# Crystals of space group P-3m1: calculated band gaps

We calculated the band gaps of 8 crystals of space group P-3m1 with TASK, using GPAW, and the results are collected in the table. The crystal structures were relaxed beforehand with PBEsol. The mean atomic mass comes straight from the formula and is not an outcome of the calculations.

| crystal | mean atomic mass (u) | band gap (eV) |
|---|---|---|
| CaCd2Sb2 | 101.68 | 0.95 |
| SrZn2As2 | 73.64 | 1.27 |
| Mg3Sb2 | 63.29 | 1.37 |
| CaZn2As2 | 64.14 | 1.45 |
| BaCd2P2 | 84.82 | 1.61 |
| CaCd2P2 | 65.37 | 1.98 |
| Sr3ZrTi2O9 | 39.59 | 3.14 |
| Ca3ZrTi2O9 | 30.08 | 3.26 |

There is an inverse tendency here: a higher mean atomic mass usually comes with a smaller band gap. The tendency does not always hold. For BaCd2P2 the mean atomic mass is 84.82 u, for Mg3Sb2 it is 63.29 u. The band gap of BaCd2P2 is 1.61 eV, which is larger than the 1.37 eV of Mg3Sb2. The band gap spans from 0.95 eV for CaCd2Sb2 up to 3.26 eV for Ca3ZrTi2O9.